## Calculated shear modulus and density of states near the Fermi level of crystals that contain silicon

With PBE in the unnamed plane-wave code, the shear modulus and density of states near the Fermi level were calculated for 12 crystals that contain silicon, and the table collects the results.

| crystal | structure | shear modulus (GPa) | DOS within 0.2 eV of the Fermi level (states/eV per atom) |
|---|---|---|---|
| PtSi | wurtzite | 9.61 | 0.331 |
| TiPtSi2 | Pmc2_1 | 37.75 | 0.445 |
| Si4Ge4SnC | Imm2 | 50.31 | 0.112 |
| Ni2RuSi6 | Immm | 53.50 | 0.243 |
| TiNbSi2 | Pmmm | 63.59 | 0.604 |
| PdPt5Si3 | C2 | 65.57 | 0.284 |
| MoSiAs | P4/nmm | 84.59 | 0.588 |
| ZrTiSi2 | Pmn2_1 | 94.24 | 0.308 |
| MoSiC2 | P6_3mc | 101.27 | 0.353 |
| MnCo2Si | Heusler | 109.49 | 0.311 |
| MnSi | P2_13 | 142.88 | 0.601 |
| W2MoSi6 | C2/m | 186.59 | 0.089 |

The density of states near the Fermi level of TiNbSi2, 0.604 states/eV per atom, is the highest in the table, and that of W2MoSi6, 0.089 states/eV per atom, is the lowest. In this table, the density of states near the Fermi level and the shear modulus show no clear connection. TiNbSi2 and MnSi have nearly the same density of states near the Fermi level, 0.604 states/eV per atom and 0.601 states/eV per atom, but clearly different values of shear modulus, 63.59 GPa and 142.88 GPa.